## Computed basal-plane product of resistivity and mean free path, phonon-limited resistivity at 300 K and longitudinal speed of sound of crystals that contain cobalt

The basal-plane product of resistivity and mean free path, phonon-limited resistivity at 300 K and longitudinal speed of sound of 8 crystals that contain cobalt were determined by PBEsol calculations in the unnamed plane-wave code and are presented below.

| crystal | structure | basal-plane product of resistivity and mean free path (×10⁻¹⁶ Ω m²) | resistivity from phonons at 300 K (μΩ cm) | longitudinal speed of sound (km/s) |
|---|---|---|---|---|
| AlCo2Ge2 | P-3m1 | 13.65 | 12 | 5.905 |
| Ta2Al3Co | R-3m | 13.38 | 37 | 5.961 |
| AlCo2Mo | P4/mmm | 12.24 | 10 | 7.131 |
| Co2RuMo | P4/mmm | 10.22 | 12 | 6.971 |
| NbCo2Rh | P4/mmm | 9.31 | 11 | 6.696 |
| NbGaCo2 | P4/mmm | 7.79 | 17 | 6.020 |
| AlGa2Co2 | P-3m1 | 7.79 | 17 | 5.992 |
| TaAlCoNi | P4mm | 7.21 | 20 | 5.608 |

The highest longitudinal speed of sound in the table, 7.131 km/s, belongs to AlCo2Mo, and the lowest, 5.608 km/s, to TaAlCoNi. In general, the phonon-limited resistivity at 300 K is lower where the longitudinal speed of sound is higher, although the relation is not strict. One departure from the trend concerns NbGaCo2 and AlCo2Ge2: the longitudinal speed of sound of NbGaCo2 is higher (6.020 km/s versus 5.905 km/s), yet its phonon-limited resistivity at 300 K (17 μΩ cm) is higher than that of AlCo2Ge2 (12 μΩ cm). With longitudinal speed of sound values of 5.961 km/s and 5.992 km/s, Ta2Al3Co and AlGa2Co2 are nearly matched, yet their phonon-limited resistivity at 300 K is 37 μΩ cm and 17 μΩ cm, respectively.